# Crystals of space group C2/m that contain indium and their band gap and volume per atom

The table lists the band gap and volume per atom of 16 crystals of space group C2/m that contain indium, calculated with PBE in the unnamed code.

```
crystal     band gap (eV)  volume per atom (Å³)
AlInO3              2.340                12.201
InAg3Bi2O6          1.510                17.652
AlGa2In3N6          0.750                11.153
AlGa3In2N6          0.692                10.681
In                  0.000                27.806
In4Au6SnBi          0.000                23.461
LiInO               0.000                16.930
GaInAs2             0.000                21.653
Na7InO4             0.000                20.727
Hf9Ta3In10          0.000                22.012
Hf3Ta9In10          0.000                20.691
In3AuSn4            0.000                28.832
InAuSn              0.000                24.823
In2Ni3Bi2           0.000                20.157
GaInP2              0.000                19.158
GaInSb2             0.000                26.141
```

Of all crystals listed, In3AuSn4 has the largest volume per atom (28.832 Å³), while AlGa3In2N6 has the smallest volume per atom (10.681 Å³). In most cases, the crystals with the larger volume per atom have the smaller band gap. AlInO3 and AlGa3In2N6 run against this tendency. AlInO3 has the larger volume per atom of the two (12.201 Å³ against 10.681 Å³), yet its band gap is larger (2.340 eV against 0.692 eV). Along GaInP2 19.158 Å³, GaInAs2 21.653 Å³, GaInSb2 26.141 Å³, where only one element changes down a group, each step raises the volume per atom. Averaged over the 3 crystals that contain aluminium, the volume per atom is 11.345 Å³, against 22.311 Å³ for the rest. PBE usually gives band gaps that are smaller than those measured. Calculations such as these cannot show whether every crystal in the set can be made. Some are known only on paper.